## Table of formation energy, density of states near the Fermi level and mean nearest-neighbour distance for crystals that contain gallium

This table gives formation energy, density of states near the Fermi level and mean nearest-neighbour distance for 10 crystals that contain gallium, all values calculated with r2SCAN in VASP 6.6.1.

```
crystal      structure  formation energy (eV/atom)  DOS within 0.2 eV of the Fermi level (states/eV per atom)  mean nearest-neighbour distance (Å)
Ga3As2N5         I-4m2                       0.211                                                        0.3                                 2.00
V3Ga             Pm-3n                      -0.221                                                        1.7                                 2.45
Ga3InSb2P2         R3m                      -0.292                                                        0.0                                 2.48
Be2AlGaIr4        R-3m                      -0.701                                                        0.2                                 2.49
GaInSbP3          P3m1                      -0.014                                                        0.1                                 2.50
GaAuIN             R3m                       0.183                                                        0.3                                 2.50
Ga3AsP2          P-3m1                      -0.035                                                        0.4                                 2.56
NbGaRhRu          P4mm                      -0.501                                                        0.6                                 2.63
Ga3Ge2          P4/mbm                       0.312                                                        0.4                                 2.68
Nb3Ga       Cu3Au type                      -0.179                                                        1.1                                 2.89
```

Ga3Ge2 has the highest formation energy in the table, at 0.312 eV/atom, and Be2AlGaIr4 the lowest, at -0.701 eV/atom. No consistent connection between formation energy and mean nearest-neighbour distance appears in the table. Some of these crystals exist only on paper, and calculations of this kind cannot show whether all of them can be made.